## Computed formation energy, lattice parameter b and volume per atom of crystals of space group Pm that contain silicon

This memo covers 10 crystals of space group Pm that contain silicon. For each, formation energy, lattice parameter b and volume per atom were calculated with AM05, using VASP.

| crystal | formation energy (eV/atom) | b (Å) | volume per atom (Å³) |
|---|---|---|---|
| ZrHfTi2Si4 | -0.9228 | 3.690 | 15.70 |
| NiPtIr2Si4 | -0.7421 | 3.460 | 13.73 |
| HfTi2MoSi4 | -0.7301 | 3.671 | 14.78 |
| NiPdPt4Si3 | -0.7185 | 3.480 | 13.60 |
| Hf2NiPtSi4 | -0.7087 | 3.946 | 14.47 |
| PdPt3Si3Ge | -0.6692 | 3.579 | 15.03 |
| HfTi2WSi4 | -0.6634 | 3.683 | 14.72 |
| Ni3PtSi4 | -0.6464 | 3.401 | 12.52 |
| SiGe5P8 | 0.2061 | 3.769 | 22.52 |
| SiC | 0.5313 | 2.670 | 10.14 |

SiGe5P8 has the largest volume per atom in the table, at 22.52 Å³. SiC has the smallest, at 10.14 Å³. The trend is positive. Crystals whose lattice parameter b is larger usually show a larger volume per atom. Hf2NiPtSi4 and PdPt3Si3Ge go against this. Hf2NiPtSi4 has the larger lattice parameter b (3.946 Å against 3.579 Å), yet its volume per atom is smaller: 14.47 Å³ against 15.03 Å³.